Below are the change in volume per atom and distance to the site's neighbours of 20 niobium-doped crystals. All values were calculated at the PBEsol level with Quantum ESPRESSO.

```json
[
  {"crystal": "HfB2", "crystal structure": "P6/mmm", "defect": "Nb-doped, cell of 24 atoms", "change in volume (%)": -1.0, "mean distance to neighbours (Å)": 2.480},
  {"crystal": "Hf4N3", "crystal structure": "R3m", "defect": "Nb-doped, cell of 28 atoms", "change in volume (%)": -0.8, "mean distance to neighbours (Å)": 2.197},
  {"crystal": "ScNi2", "crystal structure": "cubic Laves", "defect": "Nb-doped, cell of 24 atoms", "change in volume (%)": -0.7, "mean distance to neighbours (Å)": 2.825},
  {"crystal": "HfMoN2", "crystal structure": "P-6m2", "defect": "Nb-doped, cell of 36 atoms", "change in volume (%)": -0.5, "mean distance to neighbours (Å)": 2.276},
  {"crystal": "HfMo2", "crystal structure": "cubic Laves", "defect": "Nb-doped, cell of 24 atoms", "change in volume (%)": -0.5, "mean distance to neighbours (Å)": 3.128},
  {"crystal": "HfO2", "crystal structure": "P4_2/nmc", "defect": "Nb-doped, −2% biaxial strain in the (001) plane, cell of 24 atoms", "change in volume (%)": -0.4, "mean distance to neighbours (Å)": 2.000},
  {"crystal": "Ta", "crystal structure": "bcc", "defect": "Nb-doped, cell of 32 atoms", "change in volume (%)": 0.0, "mean distance to neighbours (Å)": 2.831},
  {"crystal": "TaW2MoN4", "crystal structure": "P-3m1", "defect": "Nb-doped, cell of 32 atoms", "change in volume (%)": 0.0, "mean distance to neighbours (Å)": 2.216},
  {"crystal": "TaB2", "crystal structure": "P6/mmm", "defect": "Nb-doped, cell of 24 atoms", "change in volume (%)": 0.1, "mean distance to neighbours (Å)": 2.429},
  {"crystal": "WN", "crystal structure": "WC type", "defect": "Nb-doped, cell of 36 atoms", "change in volume (%)": 0.2, "mean distance to neighbours (Å)": 2.198},
  {"crystal": "WMoN2", "crystal structure": "P3m1", "defect": "Nb-doped, cell of 32 atoms", "change in volume (%)": 0.3, "mean distance to neighbours (Å)": 2.189},
  {"crystal": "CsGaRe2O6", "crystal structure": "P4/mmm", "defect": "Nb-doped, cell of 30 atoms", "change in volume (%)": 0.6, "mean distance to neighbours (Å)": 2.054},
  {"crystal": "TiMoN2", "crystal structure": "P6_3/mmc", "defect": "Nb-doped, cell of 32 atoms", "change in volume (%)": 0.7, "mean distance to neighbours (Å)": 2.150},
  {"crystal": "WSiC2", "crystal structure": "P3m1", "defect": "Nb-doped, cell of 32 atoms", "change in volume (%)": 0.8, "mean distance to neighbours (Å)": 2.094},
  {"crystal": "TiVCN", "crystal structure": "R3m", "defect": "Nb-doped, cell of 28 atoms", "change in volume (%)": 1.2, "mean distance to neighbours (Å)": 2.143},
  {"crystal": "Sr2HfTiO6", "crystal structure": "I4/m", "defect": "Nb-doped, cell of 40 atoms", "change in volume (%)": 1.3, "mean distance to neighbours (Å)": 1.985},
  {"crystal": "MoO3", "crystal structure": "ReO3 type", "defect": "Nb-doped, cell of 32 atoms", "change in volume (%)": 1.3, "mean distance to neighbours (Å)": 1.950},
  {"crystal": "ReWO6", "crystal structure": "P4/mmm", "defect": "Nb-doped, cell of 32 atoms", "change in volume (%)": 1.5, "mean distance to neighbours (Å)": 1.953},
  {"crystal": "TlW6O18", "crystal structure": "P6mm", "defect": "Nb-doped, cell of 25 atoms", "change in volume (%)": 1.9, "mean distance to neighbours (Å)": 1.981},
  {"crystal": "W3MoO12", "crystal structure": "P4", "defect": "Nb-doped, cell of 32 atoms", "change in volume (%)": 4.6, "mean distance to neighbours (Å)": 1.922}
]
```

Crystals with a larger distance to the site's neighbours tend to have a smaller change in volume per atom, although the trend is not strict. An exception is Nb-doped Ta: its distance to the site's neighbours (2.831 Å) is larger than that of Nb-doped Hf4N3 (2.197 Å), yet its change in volume per atom (0.0 %) is larger than that of Nb-doped Hf4N3 (-0.8 %). A comparison of Nb-doped WMoN2 with Nb-doped HfO2 also runs against the trend. With 2.189 Å against 2.000 Å, Nb-doped WMoN2 has the larger distance to the site's neighbours, but its change in volume per atom of 0.3 % is larger than that of Nb-doped HfO2, which is -0.4 %. Nb-doped ReWO6 and Nb-doped W3MoO12 have nearly the same distance to the site's neighbours (1.953 Å and 1.922 Å), but clearly different changes in volume per atom (1.5 % and 4.6 %).